**Calculated defect formation energy, maximum shift of a host atom and outward shift of the neighbours for platinum vacancies in crystals that contain silicon**

Each row is one of 6 platinum vacancies in crystals that contain silicon, and the columns give the defect formation energy, maximum shift of a host atom and outward shift of the neighbours. The numbers are calculated, using SevenNet-l3i5 as implemented in SevenNet.

```
crystal      crystal structure                                                               defect  defect formation energy (eV)  max. shift of a host atom (Å)  mean outward shift of neighbours (Å)
Ni5Pt2IrSi8                 Pm     Pt vacancy (next to 1 Ir, 2 Ni, 1 Pt and 6 Si), cell of 31 atoms                           1.9                            0.2                                -0.075
Pt2MoSi3                Pmc2_1                           Pt vacancy (5-fold site), cell of 23 atoms                           1.7                            0.2                                -0.067
Ni2Pt2SiGe3                 Pm           Pt vacancy (next to 4 Ge, 4 Ni and 2 Si), cell of 31 atoms                           1.7                            0.5                                -0.102
Zr2TiPtSi4                  Pm                                         Pt vacancy, cell of 31 atoms                           2.4                            1.6                                -0.162
PtSi                      Pnma  Pt vacancy, −2% biaxial strain in the (001) plane, cell of 31 atoms                           1.4                            0.2                                -0.086
HfPtSi                    Pnma                                         Pt vacancy, cell of 23 atoms                           2.5                            0.1                                -0.040
```

If you sort by maximum shift of a host atom, the outward shift of the neighbours tends to drop as you go along. It is a tendency, not a strict rule. The outward shift of the neighbours spans from -0.162 Å for the Pt vacancy in Zr2TiPtSi4 up to -0.040 Å for the Pt vacancy in HfPtSi.